### Minimum direct gap and effective hole mass of crystals of four elements: calculated values

This exercise uses calculated data for 10 crystals of four elements. The table gives minimum direct gap and effective hole mass, obtained with LDA in VASP. Before these calculations, all structures had been relaxed with r2SCAN. The mean atomic mass is not a calculated result. It follows directly from the chemical formula.

| crystal | structure | minimum direct gap (eV) | hole mass (mₑ) | mean atomic mass (u) |
|---|---|---|---|---|
| HfZn2SiO6 | R3 | 3.4 | 2.891 | 43.3 |
| BaZr2PbO6 | I-42m | 3.3 | 1.175 | 62.3 |
| ZrHfSi2O8 | Imm2 | 2.9 | 1.740 | 37.8 |
| LaAl2BiO6 | R32 | 2.8 | 1.832 | 49.8 |
| BaCaTi2O6 | Amm2 | 2.3 | 1.283 | 36.9 |
| Ca2SiGeO6 | Fm-3m | 2.1 | 0.876 | 27.7 |
| SrTiAl2O6 | R32 | 1.9 | 1.302 | 28.5 |
| HfTiPb2O6 | P4/mmm | 1.6 | 0.431 | 73.7 |
| MgIn4HgS8 | F-43m | 0.8 | 1.143 | 67.2 |
| SrTiAl2O6 | P4/mmm | 0.8 | 0.608 | 28.5 |

Next we compare the minimum direct gap with the effective hole mass. Crystals with a larger minimum direct gap mostly have a larger effective hole mass as well. An exception to the trend: BaZr2PbO6 has a larger minimum direct gap than LaAl2BiO6 (3.3 eV against 2.8 eV), but a smaller effective hole mass (1.175 mₑ against 1.832 mₑ). Of the crystals in the table, 4 contain titanium. Their average minimum direct gap is 1.6 eV. For the remaining crystals the average is 2.5 eV.

The calculations describe the crystals, but not whether they can be made. Some of these crystals have never existed outside of calculations.